Calculated values of ionisation energy, electron affinity and band gap across films that contain oxygen

We report the ionisation energy, electron affinity and band gap of 8 films that contain oxygen. Every value results from a calculation with PBE in VASP. The geometries stem from an earlier relaxation at the PBEsol level.

```
crystal      crystal structure    film  ionisation energy (eV)  electron affinity (eV)  band gap (eV)
Rh2O3(0001)               R-3c   6.9 Å                    4.86                   4.551          0.311
TiO2(001)                 Pnma   9.0 Å                    6.61                   3.993          2.619
TaNO(100)                 C2/m  18.7 Å                    6.80                   4.582          2.223
LaNbO4(001)             I4_1/a   8.6 Å                    6.84                   2.899          3.945
BeO(110)              P4_2/mnm   8.2 Å                    7.09                   1.737          5.348
ZrHfO4(010)                 Pc  10.5 Å                    7.18                   3.211          3.974
TaAlO4(010)               Pbcn   5.6 Å                    7.50                   2.977          4.519
SiO2(001)             P4_12_12   7.0 Å                    8.07                   4.551          3.520
```

A larger band gap mostly goes with a smaller electron affinity in this set. TaNO(100) and Rh2O3(0001) illustrate a departure: the band gap is 2.223 eV for TaNO(100) and 0.311 eV for Rh2O3(0001), but the electron affinity of TaNO(100) (4.582 eV) is larger than that of Rh2O3(0001) (4.551 eV).